# Densities of states near the Fermi level for a set of crystals that contain tantalum

We calculated the densities of states near the Fermi level for 13 crystals that contain tantalum and collected the results in the table below. The method was LAK, and the program was VASP. We did not relax the structures in this step. They had already been relaxed with PBEsol. The mean atomic mass depended only on the formula, so it was not part of the calculated results.

| crystal | structure | DOS within 0.2 eV of the Fermi level (states/eV per atom) | mean atomic mass (u) |
|---|---|---|---|
| TaNbN2 | Imm2 | 0.030 | 75.5 |
| TaAsS4 | Cmmm | 0.188 | 64.0 |
| Hf2TaC2N | P-3m1 | 0.226 | 96.0 |
| Ta2CN | P4/mmm | 0.345 | 97.0 |
| Ta2Si | I4/mcm | 0.466 | 130.0 |
| TaW2C2 | P6_3/mmc | 0.489 | 114.5 |
| ScTaAl2 | Pmn2_1 | 0.537 | 70.0 |
| Li3TaTe4 | Pm-3m | 0.622 | 89.0 |
| Ta2Nb2WGe5 | R-3m | 0.641 | 109.5 |
| TaNbAl4Ni2 | Cm | 0.706 | 62.4 |
| TaNb2P3 | I4/mmm | 0.722 | 76.6 |
| TaNbCo6 | P-6m2 | 0.747 | 78.4 |
| Ta3Nb3Si2 | R32 | 1.066 | 109.7 |

Of all the crystals, Ta3Nb3Si2 had the highest density of states near the Fermi level (1.066 states/eV per atom), while TaNbN2 had the lowest (0.030 states/eV per atom). Sorting the crystals by mean atomic mass did not put the density of states near the Fermi level in any clear order. Ta2Nb2WGe5 and Ta3Nb3Si2 had nearly the same mean atomic mass (109.5 u and 109.7 u), but their density of states near the Fermi level differed clearly: 0.641 states/eV per atom against 1.066 states/eV per atom. Among the crystals, 3 contain nitrogen. Their mean density of states near the Fermi level was 0.200 states/eV per atom, while the others had a mean density of states near the Fermi level of 0.618 states/eV per atom.